**The work function and density of states near the Fermi level of films with (001) faces**

Below are the work function and density of states near the Fermi level of 7 films with (001) faces. None of these numbers comes from experiment. They were all calculated in SIESTA 5.4.2 at the vdW-DF level. A note on structures. These were relaxed with PBEsol before the calculations here.

\begin{tabular}{lrrrr}
\hline
crystal & crystal structure & film & work function (eV) & DOS within 0.2 eV of the Fermi level (states/eV per atom) \\
\hline
Pt2Ir3(001) & – & 10 Å, Pt at the surface & 5.42 & 1.2 \\
Ir(001) & – & 10 Å, Ir at the surface & 5.12 & 1.0 \\
Ni2Pd(001) & C2/c & 8.4 Å & 5.00 & 1.6 \\
CoCuTe4(001) & P2\_1/c & 9.5 Å & 4.62 & 0.7 \\
AlMoB(001) & Cmcm & 7.7 Å & 4.16 & 0.5 \\
PdSi(001) & Pmmn & 15.0 Å & 4.06 & 0.2 \\
TiN(001) & rock salt & 4.2 Å & 2.42 & 0.5 \\
\hline
\end{tabular}

Which crystal has the largest work function? It is Pt2Ir3(001), at 5.42 eV. The smallest belongs to TiN(001), at 2.42 eV. Now compare density of states near the Fermi level and work function. Crystals with a higher density of states near the Fermi level mostly have a larger work function as well. This is a tendency, not a strict rule. The trend does not hold for every pair. Compare Ni2Pd(001) with Pt2Ir3(001). The density of states near the Fermi level of Ni2Pd(001) is 1.6 states/eV per atom, that of Pt2Ir3(001) is 1.2 states/eV per atom. But the work function of Ni2Pd(001) is smaller, at 5.00 eV against 5.42 eV.